The table below lists the distance to the site's neighbours and change in volume per atom of 9 antimony-doped crystals, calculated with r2SCAN in GPAW.

| crystal | crystal structure | defect | mean distance to neighbours (Å) | change in volume (%) |
|---|---|---|---|---|
| HgCdTe2 | P-4m2 | Sb-doped, cell of 32 atoms | 2.74 | −0.371 |
| ZrSiS | P4/nmm | Sb-doped, cell of 24 atoms | 2.77 | 2.349 |
| Cd2TeSe | P3m1 | Sb-doped, cell of 36 atoms | 2.76 | 0.853 |
| YPtBi | half-Heusler | Sb-doped, cell of 24 atoms | 2.84 | −0.673 |
| ZnCd2S3 | P3m1 | Sb-doped, cell of 24 atoms | 2.72 | 2.458 |
| Au5Sn | R32 | Sb-doped, cell of 24 atoms | 2.99 | 0.343 |
| SiGe7 | Pmn2_1 | Sb-doped, cell of 32 atoms | 2.64 | 2.725 |
| Au2Pb | cubic Laves | Sb-doped, cell of 24 atoms | 3.37 | −0.181 |
| SnSeS | C2 | Sb-doped, cell of 24 atoms | 2.73 | 0.371 |

In the table, Sb-doped Au2Pb has the largest distance to the site's neighbours and Sb-doped SiGe7 the smallest, with values of 3.37 Å and 2.64 Å respectively. The table suggests that the distance to the site's neighbours generally runs against the change in volume per atom: crystals whose change in volume per atom is larger mostly have a distance to the site's neighbours that is smaller. The tendency does not hold for Sb-doped ZrSiS and Sb-doped HgCdTe2. With a larger change in volume per atom (2.349 % against −0.371 %), Sb-doped ZrSiS still has a larger distance to the site's neighbours (2.77 Å against 2.74 Å).